Calculations with PET-OMat-S in UPET were carried out for 7 crystals of four elements. The table gives the resulting maximum zone-centre phonon frequency without LO shift, bulk modulus and shear modulus.

```
crystal      structure  max. phonon at Γ, no LO shift (cm⁻¹)  bulk modulus (GPa)  shear modulus (GPa)
Ag2SnPbS4         C2/m                                   243                59.3                 17.1
Co3NiSb3As5         Pm                                   294               108.4                 47.5
TiNbAl3Ni3         R3m                                   324               139.4                 47.4
La4Mn3FeSi4       Pmm2                                   359                21.2                 29.0
CaLi3MnAs3         R-3                                   365                41.5                 20.9
NiMoSiGe          Pmm2                                   385               167.0                 51.5
Li3NbTe2S2        Cmm2                                   404                23.1                  7.3
```

The highest shear modulus in the table belongs to NiMoSiGe (51.5 GPa), the lowest to Li3NbTe2S2 (7.3 GPa). Crystals with a higher bulk modulus tend to have a higher shear modulus as well, although the relation is not strict. The tendency does not hold for Ag2SnPbS4 and La4Mn3FeSi4: with 59.3 GPa the bulk modulus of Ag2SnPbS4 is higher than the 21.2 GPa of La4Mn3FeSi4, while the shear modulus of Ag2SnPbS4, 17.1 GPa, is lower than that of La4Mn3FeSi4, 29.0 GPa.

These results do not demonstrate that all of the crystals can be made, and some exist only as hypothetical structures.